The 7 crystals that contain protactinium in this table are compared by elastic constant C44 and shear modulus. The calculations used MACE-MPA-0 and were run in MACE.

| crystal | C44 (GPa) | shear modulus (GPa) |
|---|---|---|
| PaBa2NdO6 (Fm-3m) | 36.72 | 49.1 |
| PaBa2YO6 (Fm-3m) | 54.03 | 59.8 |
| PaBa2SmO6 (Fm-3m) | 48.79 | 57.8 |
| PaN (rock salt) | 64.33 | 82.6 |
| PaBaO3 (cubic perovskite) | 43.17 | 51.6 |
| PaPt3 (P6_3/mmc) | 51.42 | 61.2 |
| PaSb2 (P4/nmm) | 32.59 | 38.5 |

No crystal in the table exceeds the shear modulus of PaN, which is 82.6 GPa, and none falls below that of PaSb2, which is 38.5 GPa. With some exceptions, the crystals with higher elastic constants C44 are also those with higher shear moduli. The tendency does not hold for PaBa2YO6 and PaPt3. The elastic constant C44 of PaBa2YO6, 54.03 GPa, is higher than that of PaPt3, 51.42 GPa, but its shear modulus, 59.8 GPa, is lower than the 61.2 GPa of PaPt3.